We calculate the band gap and volume per atom of 9 crystals that contain lithium with N12, running VASP 6.6.1, and collect the results in this table. Unlike the other columns, the mean atomic mass follows from the formula rather than from the calculations. These results describe crystals that may or may not be made in practice, and some of them exist only on paper.

```
crystal             band gap (eV)  volume per atom (Å³)  mean atomic mass (u)
LiGa2AgSe4 (I-4)              1.4                23.837                 71.27
Li2MgGeSe4 (I-42m)            1.8                23.674                 53.34
LiCu2SbS4 (I-42m)             0.5                19.696                 48.00
Ba2LiRuO6 (Fm-3m)             0.0                12.786                 47.87
Li2GaRh (F-43m)               0.0                12.929                 46.63
Sr2LiRuO6 (I4/m)              0.0                11.746                 37.92
LiNbO3 (R3c)                  3.7                10.396                 29.57
Ca2LiRuO6 (I4/m)              0.0                10.852                 28.42
Li2O (rutile)                 3.5                 9.295                  9.96
```

- Li2O shows the smallest volume per atom (9.295 Å³), while LiGa2AgSe4 shows the largest (23.837 Å³).
- In most cases, a crystal whose volume per atom is larger also has a higher mean atomic mass.
- Li2GaRh and Ba2LiRuO6 run against this tendency: Li2GaRh has the larger volume per atom (12.929 Å³ against 12.786 Å³), yet its mean atomic mass is lower (46.63 u against 47.87 u).
- The mean volume per atom is 11.015 Å³ among the 5 crystals that contain oxygen and 20.034 Å³ among the others.